## Lattice parameter a, band gap and Fermi velocity of crystals with the Heusler structure from calculation

Calculated lattice parameter a, band gap and Fermi velocity of 6 crystals with the Heusler structure are collected in the table. All values were obtained with r2SCAN+D3(BJ) in GPAW 26.7.0.

```
crystal	a (Å)	band gap (eV)	mean Fermi velocity (×10⁵ m/s)
Cd2AgAu	6.643	0.000	15.2
Zn2AgAu	6.255	0.000	15.0
Li2CuAs	5.914	0.000	5.6
LiMg2Hg	6.684	0.000	11.7
LiMg2Ag	6.582	0.000	11.1
Li2AuAs	6.158	0.000	9.0
```

The largest lattice parameter a in the set belongs to LiMg2Hg, at 6.684 Å, while Li2CuAs has the smallest lattice parameter a, at 5.914 Å. Where the lattice parameter a is larger, the Fermi velocity is usually higher too. LiMg2Hg departs from this trend. Its lattice parameter a is larger than that of Cd2AgAu (6.684 Å against 6.643 Å), yet its Fermi velocity is lower (11.7 ×10⁵ m/s against 15.2 ×10⁵ m/s).